**Longitudinal speed of sound and bulk modulus across crystals of three elements**

Table of longitudinal speed of sound and bulk modulus for 9 crystals of three elements. The calculations were done in SevenNet with SevenNet-0.

```
crystal,longitudinal speed of sound (km/s),bulk modulus (GPa)
ZrHf5C2 (C2),3.258,78.95
Zr3Nb3Hg2 (P321),3.861,111.44
MnCo2Ni (Pmm2),4.860,136.78
CrCo10W (Cm),4.949,171.97
CoNi2Pt (Pmm2),5.022,226.43
FeNi2Pt (R-3m),5.134,235.71
NbNiSi (P4_222),5.945,189.79
Be2AlNi3 (P-3m1),6.127,186.06
HfGeO4 (P4/nbm),6.282,236.89
```

Roughly speaking, bulk modulus follows longitudinal speed of sound: a higher longitudinal speed of sound mostly goes with a higher bulk modulus. Compare Be2AlNi3 with CoNi2Pt: longitudinal speed of sound is 6.127 km/s and 5.022 km/s, bulk modulus is 186.06 GPa and 226.43 GPa. So Be2AlNi3 has the higher longitudinal speed of sound but the lower bulk modulus. Of all crystals in the table, HfGeO4 has the highest bulk modulus (236.89 GPa) and ZrHf5C2 the lowest bulk modulus (78.95 GPa).